# Band gaps of crystals that contain molybdenum

In this example, 13 crystals that contain molybdenum are compared. Their band gaps were calculated with vdW-DF-cx, using Quantum ESPRESSO. For the relaxation of the crystal structures, which was done before these calculations, PBE+D3(BJ) had been used. Unlike the other values, the mean atomic mass is not a calculated result. It is taken from the formula.

```json
[
  {"crystal": "ZrMo2O8", "structure": "P-3m1", "mean atomic mass (u)": 37.37, "band gap (eV)": 3.139},
  {"crystal": "Ti2WMoS8", "structure": "Pmm2", "mean atomic mass (u)": 52.67, "band gap (eV)": 0.000},
  {"crystal": "TiVWMoS8", "structure": "Pmm2", "mean atomic mass (u)": 52.92, "band gap (eV)": 0.000},
  {"crystal": "V2WMoS8", "structure": "Pmm2", "mean atomic mass (u)": 53.18, "band gap (eV)": 0.000},
  {"crystal": "MoS2", "structure": "P6_3/mmc", "mean atomic mass (u)": 53.36, "band gap (eV)": 0.734},
  {"crystal": "MoS2", "structure": "R3m", "mean atomic mass (u)": 53.36, "band gap (eV)": 0.733},
  {"crystal": "TiMoSe2S2", "structure": "P3m1", "mean atomic mass (u)": 60.98, "band gap (eV)": 0.000},
  {"crystal": "NbMoSe2S2", "structure": "P3m1", "mean atomic mass (u)": 68.49, "band gap (eV)": 0.000},
  {"crystal": "MoSeS", "structure": "P3m1", "mean atomic mass (u)": 68.99, "band gap (eV)": 0.381},
  {"crystal": "MoSeS", "structure": "P-6m2", "mean atomic mass (u)": 68.99, "band gap (eV)": 0.678},
  {"crystal": "MoSeS", "structure": "R3m", "mean atomic mass (u)": 68.99, "band gap (eV)": 0.644},
  {"crystal": "MoSeS", "structure": "P6_3mc", "mean atomic mass (u)": 68.99, "band gap (eV)": 0.653},
  {"crystal": "WMoSe4", "structure": "P-6m2", "mean atomic mass (u)": 99.28, "band gap (eV)": 0.765}
]
```

If the band gap and the mean atomic mass of the crystals are compared, no clear pattern is found. The table can be split into the 3 crystals that contain titanium and the rest. The mean band gap is 0.000 eV for the first group and 0.773 eV for the second.